Below are calculated values for 13 tellurium vacancies. The table gives the gap between filled and empty levels, outward shift of the neighbours, maximum shift of a host atom and defect formation energy, computed with rev-vdW-DF2 in VASP 6.6.1.

```
crystal      crystal structure                                                                defect  gap between filled and empty levels (eV)  mean outward shift of neighbours (Å)  max. shift of a host atom (Å)  defect formation energy (eV)
Ge4TeSe2S                   Pm                                          Te vacancy, cell of 31 atoms                                      0.46                                 -0.56                           0.60                          1.60
Sc2Ge2Te5                P-3m1                  Te vacancy (next to 3 Ge and 3 Sc), cell of 35 atoms                                      0.33                                 -0.20                           0.58                          2.49
Sb2Te2Se                   P-1                            Te vacancy (site 1 of 3), cell of 29 atoms                                      0.18                                 -0.16                           0.43                          1.29
Ge2BiSb3Te8                 Pm                            Te vacancy (site 8 of 8), cell of 27 atoms                                      0.11                                 -0.10                           0.43                          1.65
Al2Te3                      R3                            Te vacancy (site 3 of 4), cell of 29 atoms                                      0.00                                 -0.38                           0.38                          2.35
WMo3Te6Se2                P3m1                            Te vacancy (site 3 of 6), cell of 35 atoms                                      0.04                                  0.11                           0.19                          2.57
YGe2SbTe5                 P3m1                           Te vacancy (next to 6 Ge), cell of 35 atoms                                      0.24                                 -0.09                           0.18                          2.52
WTeSe                    P-3m1                                          Te vacancy, cell of 23 atoms                                      0.24                                 -0.13                           0.17                          2.41
WMo3Te8                   Imm2                            Te vacancy (site 4 of 4), cell of 23 atoms                                      0.22                                 -0.11                           0.14                          2.89
WMo3Te4Se4                  Pm                            Te vacancy (site 3 of 4), cell of 23 atoms                                      0.16                                 -0.09                           0.14                          2.48
MoTe2                 P6_3/mmc  Te vacancy, −2% biaxial strain in the (0001) plane, cell of 23 atoms                                      0.20                                 -0.10                           0.12                          2.55
Mo2Te2SeS                 P3m1                            Te vacancy (site 2 of 2), cell of 23 atoms                                      0.16                                 -0.07                           0.09                          2.34
Mo2Te3Se                  P3m1                            Te vacancy (site 2 of 3), cell of 23 atoms                                      0.00                                 -0.05                           0.07                          2.78
```

In general, a larger outward shift of the neighbours goes with a smaller maximum shift of a host atom. Compare the Te vacancy in WMo3Te6Se2 with the Te vacancy in MoTe2. The outward shift of the neighbours is 0.11 Å for the Te vacancy in WMo3Te6Se2 and -0.10 Å for the Te vacancy in MoTe2. The maximum shift of a host atom is 0.19 Å for the Te vacancy in WMo3Te6Se2 and 0.12 Å for the Te vacancy in MoTe2, so it is larger for the crystal with the larger outward shift of the neighbours. Likewise, the Te vacancy in Ge2BiSb3Te8 and the Te vacancy in WTeSe run against the tendency. For the Te vacancy in Ge2BiSb3Te8, the outward shift of the neighbours is -0.10 Å and the maximum shift of a host atom is 0.43 Å. For the Te vacancy in WTeSe, the values are -0.13 Å and 0.17 Å. So the Te vacancy in Ge2BiSb3Te8 has the larger outward shift of the neighbours but the larger maximum shift of a host atom.